# Volume per atom and density of crystals of space group P2/m that contain platinum

We ran PBE calculations in CP2K for 10 crystals of space group P2/m that contain platinum. The table shows the resulting volume per atom and density. Mean atomic masses were not calculated. They were taken from the formulas.

```
crystal     volume per atom (Å³)  density (g/cm³)  mean atomic mass (u)
PtW3                       15.98           19.401                 186.7
AgAuPt2                    16.53           17.450                 173.8
Pt8Si3Ge                   16.15           14.718                 143.1
HfPd2PtGe2                 16.74           12.098                 121.9
ZnCoPt2O4                  11.18           10.741                  72.3
AlCu2Pt                    13.63           10.637                  87.3
TiPd2PtGe2                 15.83           10.511                 100.2
ZrPd2PtGe2                 16.97           10.510                 107.4
Al2CuPt                    14.40            9.014                  78.1
Co2NiPtSi8                 13.80            5.981                  49.7
```

On the whole, the volume per atom is larger in crystals whose mean atomic mass is higher. Compare PtW3 (mean atomic mass 186.7 u, volume per atom 15.98 Å³) with ZrPd2PtGe2 (mean atomic mass 107.4 u, volume per atom 16.97 Å³). Here the crystal with the higher mean atomic mass has the smaller volume per atom. The volume per atom ranges from 11.18 Å³ for ZnCoPt2O4 to 16.97 Å³ for ZrPd2PtGe2.